Calculated electronic permittivity, Poisson's ratio, density and maximum zone-centre phonon frequency without LO shift across crystals of three elements

For 16 crystals of three elements, we calculated electronic permittivity, Poisson's ratio, density and maximum zone-centre phonon frequency without LO shift with PBE+D3(BJ) as implemented in the unnamed code, and the results are collected below.

| crystal | electronic relative permittivity | Poisson's ratio | density (g/cm³) | max. phonon at Γ, no LO shift (cm⁻¹) |
|---|---|---|---|---|
| MoTeSe (R3m) | 16.81 | 0.20 | 7.7 | 317.8 |
| WMo3S8 (Pmm2) | 12.46 | 0.20 | 5.8 | 466.9 |
| WSeS (P-6m2) | 12.43 | 0.19 | 8.8 | 424.1 |
| Al2TeSe (R3m) | 7.72 | 0.25 | 4.0 | 447.1 |
| LiAsI4 (C2/m) | 7.63 | 0.25 | 5.1 | 257.6 |
| Sc2H3Br3 (R32) | 6.43 | 0.21 | 4.3 | 1478.0 |
| Al2SeS (P-6m2) | 6.35 | 0.25 | 3.0 | 482.8 |
| ZrHfI8 (P2) | 5.50 | 0.24 | 5.4 | 218.8 |
| LiAsBr4 (C2/m) | 5.39 | 0.26 | 4.2 | 288.4 |
| Sc2Br3Cl3 (R3) | 3.80 | 0.26 | 3.2 | 325.2 |
| CaCdBr4 (P2/m) | 3.69 | 0.28 | 4.3 | 223.9 |
| Sc2Br3F3 (R3) | 3.30 | 0.34 | 3.5 | 391.7 |
| MgZnCl4 (C2/m) | 3.21 | 0.28 | 2.9 | 324.7 |
| CaCdCl4 (P2/m) | 3.13 | 0.29 | 3.1 | 261.7 |
| CaMgCl4 (C2/m) | 2.85 | 0.26 | 2.3 | 314.0 |
| LiAsF4 (C2/m) | 2.74 | 0.26 | 3.3 | 451.7 |

The Poisson's ratio and the electronic permittivity tend to move in opposite directions: where the Poisson's ratio is higher, the electronic permittivity is mostly lower. The tendency does not hold for Sc2Br3F3 compared with LiAsF4. Although the Poisson's ratio of Sc2Br3F3 is higher, at 0.34 against 0.26, its electronic permittivity of 3.30 is higher than the 2.74 of LiAsF4.

Of all entries, MoTeSe has the highest electronic permittivity, at 16.81, and LiAsF4 the lowest, at 2.74. Taking the 4 crystals that contain selenium on their own gives a mean electronic permittivity of 10.83, against 5.01 for the others.